## Density and volume per atom of crystals of space group Cmmm

I run r2SCAN calculations in VASP for 13 crystals of space group Cmmm, and the table shows the resulting density and volume per atom. The mean atomic mass is taken from the formula, not from the calculations.

| crystal | mean atomic mass (u) | density (g/cm³) | volume per atom (Å³) |
|---|---|---|---|
| Si3GeO8 | 23.7 | 4.83 | 8.17 |
| YScAl2N4 | 30.5 | 4.59 | 11.02 |
| WSi3O8 | 33.0 | 6.31 | 8.69 |
| ZrTiN2 | 41.8 | 6.38 | 10.87 |
| ZrHf2VO8 | 52.3 | 7.32 | 11.86 |
| NbRuW2O8 | 57.5 | 8.52 | 11.20 |
| HfTi2Pb3S9 | 79.0 | 5.68 | 23.09 |
| Mg3ZnTe4 | 81.1 | 5.19 | 25.96 |
| Li3SbTe4 | 81.6 | 5.27 | 25.74 |
| GaIn3 | 103.5 | 7.07 | 24.33 |
| Ta2Se5 | 108.1 | 6.32 | 28.40 |
| Ta3WSe8 | 113.2 | 8.21 | 22.91 |
| Cd6Te5Se | 116.0 | 7.03 | 27.39 |

As a rule, though not a strict one, a crystal with a higher mean atomic mass also has a larger volume per atom. Against this tendency, Ta3WSe8 has a higher mean atomic mass than Mg3ZnTe4 (113.2 u against 81.1 u) and yet a smaller volume per atom (22.91 Å³ against 25.96 Å³). The mean volume per atom is 9.98 Å³ among the crystals that contain oxygen (there are 4) and 22.19 Å³ among the others. Of all the crystals here, Ta2Se5 comes out with the largest volume per atom (28.40 Å³), while Si3GeO8 has the smallest (8.17 Å³).